### Computed surface energy and mean nearest-neighbour distance for a set of films with (001) faces that contain platinum

For 9 films with (001) faces that contain platinum, we report the surface energy and mean nearest-neighbour distance as obtained from calculations with SevenNet-0, run in SevenNet.

| crystal | crystal structure | film | surface energy (J/m²) | mean nearest-neighbour distance (Å) |
|---|---|---|---|---|
| CoNi2PtSi4(001) | P2_1/m | 7.7 Å | 1.03 | 2.336 |
| PtIrSi2(001) | P2_1/m | 12.1 Å | 0.92 | 2.410 |
| PtBi2(001) | Pa-3 | 6.7 Å | 0.42 | 2.764 |
| AlPt(001) | P2_13 | 7.3 Å | 1.07 | 2.551 |
| PtS2(001) | Pnnm | 9.2 Å | 0.21 | 2.305 |
| Fe2NiPt3(001) | P2/m | 6.6 Å | 1.53 | 2.601 |
| PtO2(001) | Pnnm | 4.7 Å | 1.68 | 1.936 |
| Pt4Ir(001) | I4/m | 5.9 Å | 2.16 | 2.753 |
| PtSi(001) | Pnma | 8.9 Å | 0.82 | 2.440 |

The mean nearest-neighbour distance is largest for PtBi2(001), with 2.764 Å, and smallest for PtO2(001), with 1.936 Å. The surface energies do not follow the mean nearest-neighbour distances in any clear way across this set. A close match in mean nearest-neighbour distance does not imply a close match in surface energy, as the comparison of PtBi2(001) and Pt4Ir(001) shows: their mean nearest-neighbour distances are 2.764 Å and 2.753 Å, their surface energies 0.42 J/m² and 2.16 J/m².